Mean nearest-neighbour distance, density and bulk modulus of crystals that contain nitrogen: calculated values

The following table holds the mean nearest-neighbour distance, density and bulk modulus of 8 crystals that contain nitrogen. The values come from calculations in MACE with MACE-MPA-0.

```
crystal      structure  mean nearest-neighbour distance (Å)  density (g/cm³)  bulk modulus (GPa)
B6P5N             P31m                                1.843              2.9              154.70
Al8SbAs4PN2       Fmm2                                2.283              3.7               90.66
ZrTi2N3           Immm                                2.144              6.0              247.70
TaNb5N6           C2/m                                2.214              9.3              398.32
TaW3C2N2          Pmm2                                2.177             15.7              335.44
Cr4MoN5           R-3m                                2.069              6.8              164.06
Ta4Nb4SiCN4       C222                                2.155             10.9              260.02
Sc2GaInN4       I4/mmm                                2.203              6.0              184.30
```

Of all entries, TaNb5N6 has the highest bulk modulus (398.32 GPa) and Al8SbAs4PN2 the lowest bulk modulus (90.66 GPa). As a tendency, the crystals with the higher densities also have the higher bulk moduli. Compared with ZrTi2N3, Cr4MoN5 has a higher density (6.8 g/cm³ against 6.0 g/cm³) but a bulk modulus that is lower (164.06 GPa against 247.70 GPa). This pair runs against the tendency. For the 3 crystals that contain tantalum, the mean bulk modulus is 331.26 GPa. The remaining entries average 168.28 GPa.